**Mean nearest-neighbour distance, formation energy and density of states near the Fermi level calculated for crystals that contain selenium**

This table reports the mean nearest-neighbour distance, formation energy and density of states near the Fermi level of 8 crystals that contain selenium, calculated with r2SCAN+D4 using VASP. As for the mean atomic mass, it is fixed by the formula and does not depend on the calculations.

```
crystal    structure  mean nearest-neighbour distance (Å)  formation energy (eV/atom)  mean atomic mass (u)  DOS within 0.2 eV of the Fermi level (states/eV per atom)
TlAuSe2        I-4m2                                2.707                     -0.0117                 139.8                                                       0.72
Bi3Se4          R-3m                                2.904                     -0.3491                 134.7                                                       0.37
LuSe       rock salt                                2.789                     -1.8410                 127.0                                                       0.45
TlAgSe2        I-4m2                                2.735                     -0.0277                 117.5                                                       0.60
InSe       NiAs type                                2.933                     -0.5213                  96.9                                                       0.31
InSe     zinc blende                                2.810                     -0.3264                  96.9                                                       0.59
NaTlSe2        I-4m2                                2.947                     -0.3372                  96.3                                                       0.36
CsSeN           Amm2                                2.173                      0.1628                  75.3                                                       0.86
```

There is a general tendency for the mean nearest-neighbour distance to be smaller where the density of states near the Fermi level is higher. Compared with LuSe, InSe (zinc blende) has a higher density of states near the Fermi level (0.59 states/eV per atom vs. 0.45 states/eV per atom) and still a larger mean nearest-neighbour distance (2.810 Å vs. 2.789 Å), contrary to the trend.